## Computed minimum optical phonon frequency, elastic constant C44 and elastic constant C12 for crystals that contain molybdenum

The table lists the minimum optical phonon frequency, elastic constant C44 and elastic constant C12 of 9 crystals that contain molybdenum, all calculated with PET-OMAD-S in UPET.

<table>
<tr><th>crystal</th><th>structure</th><th>min. optical phonon at Γ (cm⁻¹)</th><th>C44 (GPa)</th><th>C12 (GPa)</th></tr>
<tr><td>WMoC2</td><td>P-3m1</td><td>166</td><td>295.39</td><td>188.31</td></tr>
<tr><td>ZrMoN2</td><td>P-3m1</td><td>146</td><td>221.55</td><td>133.87</td></tr>
<tr><td>Ta3VMoC5</td><td>R3m</td><td>79</td><td>200.70</td><td>186.04</td></tr>
<tr><td>NiMo3</td><td>Cu3Au type</td><td>180</td><td>138.17</td><td>245.51</td></tr>
<tr><td>ZrMoC2</td><td>P-6m2</td><td>169</td><td>131.62</td><td>150.13</td></tr>
<tr><td>TaWMo3N5</td><td>P3m1</td><td>67</td><td>109.44</td><td>202.22</td></tr>
<tr><td>W3MoN4</td><td>P-6m2</td><td>106</td><td>82.35</td><td>220.38</td></tr>
<tr><td>CrMoO6</td><td>P4/mmm</td><td>-513</td><td>69.54</td><td>48.94</td></tr>
<tr><td>CaMoS4</td><td>I4_1/a</td><td>37</td><td>16.39</td><td>32.80</td></tr>
</table>

Taken over the whole table, a higher minimum optical phonon frequency is mostly found together with a higher elastic constant C44. The tendency does not hold for WMoC2 and NiMo3. Of the two, WMoC2 has the higher elastic constant C44 (295.39 GPa against 138.17 GPa), while its minimum optical phonon frequency is lower: 166 cm⁻¹ against 180 cm⁻¹. As is customary, imaginary phonon frequencies are listed in this table as negative numbers. Any such value indicates that the structure is unstable in this form.